# Table of calculated density, band gap and formation energy: crystals that contain selenium

This memo collects calculated density, band gap and formation energy for 8 crystals that contain selenium. The calculations were run with r2SCAN+D3(BJ) in VASP.

\begin{tabular}{lrrrr}
\hline
crystal & structure & density (g/cm³) & band gap (eV) & formation energy (eV/atom) \\
\hline
Re4Te5Se3 & Pm & 9.6 & 0.000 & -0.0810 \\
Pt4TeSe7 & Cm & 9.5 & 0.000 & -0.4357 \\
TaPt2SnSe8 & P2/m & 7.9 & 0.000 & -0.4820 \\
Al2TeSe & P3m1 & 3.9 & 1.331 & -0.5845 \\
GaSe & R-3m & 5.0 & 1.296 & -0.6758 \\
WMo3Se6S2 & Cm & 7.0 & 0.933 & -0.7968 \\
NbW3SeS7 & Cm & 7.1 & 0.000 & -1.0062 \\
ZrHfSe4 & P2/m & 6.4 & 0.671 & -1.5716 \\
\hline
\end{tabular}

The density and the band gap mostly move in opposite directions. A crystal with a higher density usually has a smaller band gap. One exception: WMo3Se6S2 has a higher density than ZrHfSe4 (7.0 g/cm³ against 6.4 g/cm³), while the band gap of WMo3Se6S2 is larger (0.933 eV against 0.671 eV). The highest density in the table belongs to Re4Te5Se3 (9.6 g/cm³), and the lowest belongs to Al2TeSe (3.9 g/cm³). WMo3Se6S2 and NbW3SeS7 have nearly the same density (7.0 g/cm³ and 7.1 g/cm³), yet their values of band gap differ clearly: 0.933 eV and 0.000 eV.